### Surface energy, minimum direct gap and ionisation energy of films that contain aluminium

Below are 9 films that contain aluminium with their surface energy, minimum direct gap and ionisation energy, each calculated with PBEsol using ABINIT.

```
crystal           crystal structure    film  surface energy (J/m²)  minimum direct gap (eV)  ionisation energy (eV)
AlBN2(010)                       Cm   8.1 Å                    1.5                    2.122                   4.821
AlB2Sb2As(11-20)               P3m1   3.8 Å                    0.8                    1.208                   5.129
Al2GaAs3(100)                 I-4m2  10.0 Å                    0.8                    1.209                   5.210
InAlN2(11-20)                  P3m1   5.0 Å                    1.7                    0.704                   5.241
LiAlO2(11-20)                  R-3m   7.0 Å                    2.3                    3.266                   5.664
AlP(11-20)                 wurtzite   9.6 Å                    0.9                    1.826                   5.808
Al2AsP(11-20)                   R3m   3.9 Å                    0.7                    2.168                   5.843
AlGaO3(11-20)                   R3c   7.3 Å                    1.8                    2.255                   7.077
AlHO2(010)                     Pnma   5.7 Å                    1.6                    4.433                   7.239
```

Crystals with a larger minimum direct gap mostly have a higher ionisation energy. One exception: AlBN2(010) has a larger minimum direct gap than InAlN2(11-20) (2.122 eV against 0.704 eV), while its ionisation energy is lower (4.821 eV against 5.241 eV). Likewise, LiAlO2(11-20) has a larger minimum direct gap than Al2AsP(11-20) (3.266 eV against 2.168 eV), while its ionisation energy is lower: 5.664 eV against 5.843 eV. The ionisation energy is highest for AlHO2(010) (7.239 eV) and lowest for AlBN2(010) (4.821 eV).